Results for crystals that contain silicon: effective electron mass, effective hole mass and band gap

The table below lists the effective electron mass, effective hole mass and band gap of 15 crystals that contain silicon, calculated with r2SCAN in VASP 6.6.1. Structural relaxation preceded these calculations and was performed with PBE. The mean atomic mass in the table is not a calculated result but follows directly from the chemical formula.

| crystal | electron mass (mₑ) | hole mass (mₑ) | band gap (eV) | mean atomic mass (u) |
|---|---|---|---|---|
| Si3N4 (P6_3/m) | 0.495 | 1.0 | 4.9 | 20.0 |
| MgSiO3 (R3c) | 0.428 | 1.8 | 5.9 | 20.1 |
| TiSiO4 (I4_1md) | 2.205 | 1.6 | 2.0 | 23.3 |
| Si3SnC4 (R3m) | 0.306 | 0.5 | 0.8 | 31.4 |
| YInSi2O7 (C2) | 0.473 | 2.6 | 4.1 | 33.8 |
| Si14GeSn (Amm2) | 0.281 | 0.2 | 0.6 | 36.5 |
| Si3Sn2C5 (P3m1) | 0.362 | 0.5 | 1.0 | 38.2 |
| SiGeSn2O8 (Pm) | 0.244 | 1.6 | 1.9 | 38.8 |
| Lu2TaNbSi4O16 (P-4m2) | 2.117 | 2.5 | 3.1 | 41.3 |
| CdSi2PbO7 (C2) | 0.386 | 1.6 | 1.4 | 44.3 |
| SrSi2PbO6 (P4/mmm) | 0.303 | 0.7 | 2.5 | 44.7 |
| SiGe7Sn2C10 (C2) | 0.342 | 0.4 | 1.7 | 44.7 |
| SiGePbO6 (P2) | 0.658 | 3.0 | 1.9 | 44.9 |
| HfSi4Ge6Sn (C222) | 0.231 | 0.6 | 0.4 | 70.4 |
| Ti3Pt3SiGe2 (C222) | 0.593 | 0.6 | 1.1 | 100.2 |

With 3.0 mₑ, the effective hole mass of SiGePbO6 is the largest in the table. That of Si14GeSn, 0.2 mₑ, is the smallest. The table shows a tendency for the effective hole mass to be larger in crystals whose band gap is larger. The comparison of Si3N4 with SiGePbO6 departs from the trend: the band gap is 4.9 eV for Si3N4 and 1.9 eV for SiGePbO6, but the effective hole mass is 1.0 mₑ and 3.0 mₑ, so Si3N4 has the smaller value. A mean effective hole mass of 1.9 mₑ is found for the 8 crystals that contain oxygen, compared with 0.5 mₑ for the rest.